Volume per atom, density and minimum direct gap of crystals of space group P4mm

Values of volume per atom, density and minimum direct gap for 8 crystals of space group P4mm follow. They were calculated with LDA+U in SIESTA 5.4.2. Unlike the other columns, the mean atomic mass is taken from the formula.

| crystal | volume per atom (Å³) | density (g/cm³) | minimum direct gap (eV) | mean atomic mass (u) |
|---|---|---|---|---|
| HfTiPb2O6 | 12.898 | 9.49 | 2.122 | 74 |
| CaHfPb2O6 | 14.302 | 8.46 | 1.740 | 73 |
| HfTi2Pb3O9 | 12.608 | 9.13 | 2.056 | 69 |
| Ti2SnPb3O9 | 12.606 | 8.61 | 2.167 | 65 |
| ZrTiPb2O6 | 13.124 | 8.22 | 2.199 | 65 |
| CaZrPb2O6 | 14.520 | 7.34 | 1.721 | 64 |
| ZrTi2Pb3O9 | 12.739 | 8.28 | 2.087 | 64 |
| CaTiPb2O6 | 13.420 | 7.40 | 1.776 | 60 |

In most cases a crystal with a higher density has a smaller volume per atom. HfTiPb2O6 is an exception: its density is higher than that of Ti2SnPb3O9 (9.49 g/cm³ against 8.61 g/cm³), yet its volume per atom is larger (12.898 Å³ against 12.606 Å³).

HfTiPb2O6 is denser than Ti2SnPb3O9 even with more room per atom. The reason is the heavier atoms of HfTiPb2O6, with a mean mass of 74 u compared with 65 u. Averaged over the 3 crystals that contain calcium, the volume per atom is 14.081 Å³. Over the others it is 12.795 Å³.